### Crystals of three elements and their calculated volume per atom and density

Using UPET 0.3.1 at the PET-OMAD-S level, the volume per atom and density were computed for 11 crystals of three elements, and the table below reports them. Unlike the other columns, the mean atomic mass comes from the formula of each crystal rather than from the calculations.

| crystal | volume per atom (Å³) | mean atomic mass (u) | density (g/cm³) |
|---|---|---|---|
| Si7GeC8 (R3m) | 10.54 | 22.8 | 3.60 |
| CdSiN2 (R3m) | 12.05 | 42.1 | 5.80 |
| Na2PtH4 (I4/mmm) | 12.78 | 35.0 | 4.55 |
| GeSnN2 (Ima2) | 13.81 | 54.8 | 6.59 |
| W2TeO9 (Cmmm) | 15.22 | 53.3 | 5.81 |
| RuPSe (P2_1/c) | 16.03 | 70.3 | 7.29 |
| Si9SnC2 (P3) | 17.02 | 33.0 | 3.22 |
| Al3As2N (Cmc2_1) | 17.58 | 40.8 | 3.85 |
| RbKF2 (P4/mmm) | 20.56 | 40.6 | 3.28 |
| Cd3Se2S (Immm) | 21.47 | 87.9 | 6.80 |
| Al5GaSb6 (Pm) | 29.04 | 77.9 | 4.46 |

Across the table, crystals with a higher mean atomic mass mostly have a higher density as well, although the link is not strict. Not every pair fits the tendency. The mean atomic mass of Al5GaSb6 (77.9 u) is higher than that of W2TeO9 (53.3 u), but the density of Al5GaSb6, 4.46 g/cm³, is lower than the 5.81 g/cm³ found for W2TeO9. Density is the mean atomic mass divided by the volume per atom, so a crystal with heavier atoms can still be less dense if each atom has enough room. This is the case for Al5GaSb6: its volume per atom is 29.04 Å³, while that of W2TeO9 is 15.22 Å³. The highest density in this set belongs to RuPSe (7.29 g/cm³), and the lowest density belongs to Si9SnC2 (3.22 g/cm³).